For 7 crystals that contain molybdenum I have put together the maximum atomic spin moments below. None of these numbers are measured. They come from HSE06@PBE calculations run in GPAW. The crystal structures themselves had been relaxed beforehand with a different method, PBE. The mean atomic mass is not a result of the calculations. It follows directly from the formula. Calculations of this sort don't establish that each crystal can be made, and some of them exist only on paper.

```
crystal     structure  max. spin moment of an atom (μB)  mean atomic mass (u)
ZrHf2MoO8        Amm2                             1.659                  56.0
Rb4MoSeS3         R3m                             1.363                  68.1
Zr2HfMoO8       P-4m2                             1.673                  48.7
Rb4MoSe2S2       Cmm2                             1.375                  73.3
Cs2NaMoF6       Fm-3m                             2.460                  49.9
RbIn2MoF6       Fm-3m                             2.445                  52.5
Rb4MoSe3S         R3m                             1.389                  78.5
```

On the whole, the mean atomic mass goes down as the maximum atomic spin moment goes up: where the maximum atomic spin moment is larger, the mean atomic mass is mostly lower. An example that does not fit is Rb4MoSe3S, whose maximum atomic spin moment of 1.389 μB is larger than the 1.363 μB of Rb4MoSeS3, while its mean atomic mass, at 78.5 u, is higher than the 68.1 u of Rb4MoSeS3.